This entry collects 11 crystals that contain fluorine. For each one, the mean nearest-neighbour distance and band gap were calculated with PBE, and the runs were done in VASP 6.6.1.

| crystal | structure | mean nearest-neighbour distance (Å) | band gap (eV) |
|---|---|---|---|
| Cs2IF | R-3m | 3.3505 | 3.6 |
| Cs2ClF | R-3m | 3.2197 | 4.9 |
| CsCdF3 | cubic perovskite | 2.4696 | 3.2 |
| Na3LiF4 | Pm-3m | 2.2907 | 6.4 |
| K2VTlF6 | Fm-3m | 2.2824 | 0.0 |
| KCoF3 | P4/mmm | 2.2154 | 0.0 |
| CdPtF6 | R-3 | 2.0065 | 2.0 |
| Ca2Ru2N3F3 | Fmm2 | 2.0056 | 0.0 |
| Fe2OF3 | Cmcm | 2.0023 | 0.0 |
| NbSb2O7F | Cmmm | 1.9865 | 0.0 |
| InBTeF4 | F-43m | 1.9285 | 0.0 |

There is a general tendency for a larger band gap to go with a larger mean nearest-neighbour distance. Do not expect it to hold for every pair. Compare Na3LiF4 with Cs2IF. The band gap is 6.4 eV for Na3LiF4 and 3.6 eV for Cs2IF, so Na3LiF4 has the larger band gap. Even so, its mean nearest-neighbour distance is smaller: 2.2907 Å against 3.3505 Å.